## Computed ionisation energy and band gap for a set of films with (110) faces that contain arsenic

Calculated values of ionisation energy and band gap are given for 11 films with (110) faces that contain arsenic. All calculations were carried out in VASP 6.6.1 at the HSEsol level. The crystal structures used here had previously been relaxed with PBEsol.

```
crystal           crystal structure                    film  ionisation energy (eV)  band gap (eV)
In2AsN(110)                       –   9 Å, N at the surface                   5.311            0.2
Ga2BiAs(110)                      –  9 Å, As at the surface                   4.850            0.4
Cd2Ge2BiAs3(110)                  –  8 Å, Bi at the surface                   4.827            0.8
MgSiAs2(110)                  I-42d                   6.3 Å                   5.564            0.9
CdGeAs2(110)                      –  8 Å, As at the surface                   5.424            1.1
InAs(110)               zinc blende                  12.9 Å                   5.302            1.2
In2SbAs(110)                      –  9 Å, Sb at the surface                   4.906            1.2
GaB2As3(110)                 Cmc2_1                  16.1 Å                   5.161            1.4
GaAs(110)               zinc blende                  12.1 Å                   5.383            1.5
In2AsP(110)                       –   9 Å, P at the surface                   5.551            1.5
In3As2P(110)                 C222_1                   5.7 Å                   5.122            1.7
```

The ionisation energies range from 4.827 eV for Cd2Ge2BiAs3(110) to 5.564 eV for MgSiAs2(110). No clear relation between ionisation energy and band gap is apparent in this table. A comparison of In2AsN(110) and InAs(110) shows that a similar ionisation energy (5.311 eV, 5.302 eV) does not imply a similar band gap (0.2 eV, 1.2 eV).